## How films with (10-10) faces compare: ionisation energy, electron affinity and band gap

SIESTA 5.4.2 was used to compute the ionisation energy, electron affinity and band gap of 10 films with (10-10) faces with WC. The table collects the results. The atom positions and cell shapes come from an earlier relaxation with PBEsol.

| crystal | crystal structure | film | ionisation energy (eV) | electron affinity (eV) | band gap (eV) |
|---|---|---|---|---|---|
| Al5GaN6(10-10) | P31m | 14.1 Å | 5.87 | 2.83 | 3.040 |
| ScInN2(10-10) | R-3m | 3.7 Å | 4.31 | 3.79 | 0.513 |
| LiIO3(10-10) | P6_3 | 9.4 Å | 6.48 | 2.96 | 3.524 |
| MgO(10-10) | – | 12 Å, Mg at the surface | 5.11 | 1.87 | 3.240 |
| InAs(10-10) | wurtzite | 14.9 Å | 4.84 | 4.35 | 0.494 |
| Mg3ZnO4(10-10) | – | 12 Å, Zn at the surface | 5.79 | 3.43 | 2.355 |
| Ge(10-10) | P6_3/mmc | 6.9 Å, H-capped | 4.41 | 3.34 | 1.066 |
| NaSrAs(10-10) | P-62m | 6.7 Å | 2.30 | 1.85 | 0.452 |
| BN(10-10) | – | 9 Å, B at the surface | 6.41 | 2.70 | 3.711 |
| Si(10-10) | P6_3/mmc | 9.9 Å, H-capped | 4.55 | 3.81 | 0.740 |

BN(10-10) has the largest band gap in the table, at 3.711 eV. NaSrAs(10-10) has the smallest, at 0.452 eV. Sort the crystals by band gap, and the ionisation energy mostly climbs along with it. Not every crystal fits. Ge(10-10) has a larger band gap than InAs(10-10), 1.066 eV against 0.494 eV. Yet its ionisation energy is lower, 4.41 eV against 4.84 eV. Group the crystals by whether they contain oxygen. The 3 that do have a mean band gap of 3.040 eV. The others have 1.431 eV.